Crystals of four elements: minimum optical phonon frequency, longitudinal speed of sound and shear modulus

For 9 crystals of four elements, the table gives the minimum optical phonon frequency, longitudinal speed of sound and shear modulus calculated with SevenNet-0 in SevenNet.

```
crystal,min. optical phonon at Γ (cm⁻¹),longitudinal speed of sound (km/s),shear modulus (GPa)
TaW2MoC4 (Pmm2),72,6.279,126.7
Ti2TaSiC2 (P-6m2),53,6.676,90.9
BaHf2PbO6 (Amm2),30,5.213,75.3
Al5Ni3CuRh (P4mm),52,5.641,31.5
YSc2InO6 (Cm),53,5.918,30.4
CaNi4Si2Pb (P-6m2),51,4.113,28.4
K2Si2Sn2O7 (P-3m1),59,4.523,24.6
Mg4Zn4Se3S5 (R3m),28,5.045,22.6
Al2In3As4P (R3m),27,4.082,19.3
```

Of all entries, Ti2TaSiC2 has the highest longitudinal speed of sound, at 6.676 km/s, and Al2In3As4P the lowest, at 4.082 km/s. As a rule, a higher longitudinal speed of sound goes with a higher shear modulus in this table, though not in every case. Compared with BaHf2PbO6, YSc2InO6 has the higher longitudinal speed of sound (5.918 km/s against 5.213 km/s), yet its shear modulus, at 30.4 GPa against 75.3 GPa, is lower.

Some of these crystals exist only on paper, and calculations like these cannot show whether all of them can be made.